For 12 point defects in crystals that contain strontium, the outward shift of the neighbours, maximum shift of a host atom and maximum atomic spin moment were computed at the PBE level with VASP. The table gives the results.

| crystal | crystal structure | defect | mean outward shift of neighbours (Å) | max. shift of a host atom (Å) | max. spin moment of an atom (μB) |
|---|---|---|---|---|---|
| Sr2LiCoN2 | P4_2/mnm | N vacancy, cell of 23 atoms | 0.07 | 0.17 | 1.5 |
| Sr2NbRuO6 | I4/m | O vacancy (6-fold site), cell of 29 atoms | -0.08 | 0.21 | 1.2 |
| SrMg2FeH8 | P-3m1 | H vacancy (next to 1 Fe), cell of 35 atoms | 0.00 | 0.12 | 0.5 |
| BaSrMgWO6 | F-43m | Mg-on-W antisite, cell of 40 atoms | 0.09 | 0.09 | 0.4 |
| Sr2HfTiO6 | I4/m | Hf vacancy, cell of 39 atoms | 0.08 | 0.21 | 0.3 |
| Sr2SnS4 | Ama2 | Sr vacancy (6-fold site), cell of 27 atoms | 0.27 | 0.69 | 0.3 |
| Sr2TaAlO6 | Fm-3m | Sr-on-Ta antisite, cell of 40 atoms | 0.22 | 0.50 | 0.2 |
| NaSrIn3P4 | P-43m | In vacancy, cell of 35 atoms | 0.69 | 0.83 | 0.2 |
| Sr2ZrSnO6 | I4/m | Sr vacancy, cell of 29 atoms | 0.13 | 0.27 | 0.2 |
| SrMg2Sb2 | P-3m1 | Sb-on-Mg antisite, cell of 30 atoms | 0.19 | 0.21 | 0.1 |
| SrZrNb2O8 | C2 | Zr-on-Nb antisite (site 1 of 2), cell of 24 atoms | 0.13 | 0.15 | 0.1 |
| SrTiO3 | cubic perovskite | Sr vacancy, cell of 34 atoms | 0.07 | 0.09 | 0.1 |

The maximum shift of a host atom and the outward shift of the neighbours tend to move together. Where the maximum shift of a host atom is larger, the outward shift of the neighbours is mostly larger too. The O vacancy in Sr2NbRuO6 and the Mg-on-W antisite in BaSrMgWO6 go against this tendency. The O vacancy in Sr2NbRuO6 has the larger maximum shift of a host atom (0.21 Å against 0.09 Å), yet its outward shift of the neighbours, -0.08 Å, is smaller than that of the Mg-on-W antisite in BaSrMgWO6, 0.09 Å. Another exception appears for the Hf vacancy in Sr2HfTiO6 and the Zr-on-Nb antisite in SrZrNb2O8. The maximum shift of a host atom of the Hf vacancy in Sr2HfTiO6 is larger (0.21 Å against 0.15 Å), while its outward shift of the neighbours of 0.08 Å is smaller than the 0.13 Å of the Zr-on-Nb antisite in SrZrNb2O8.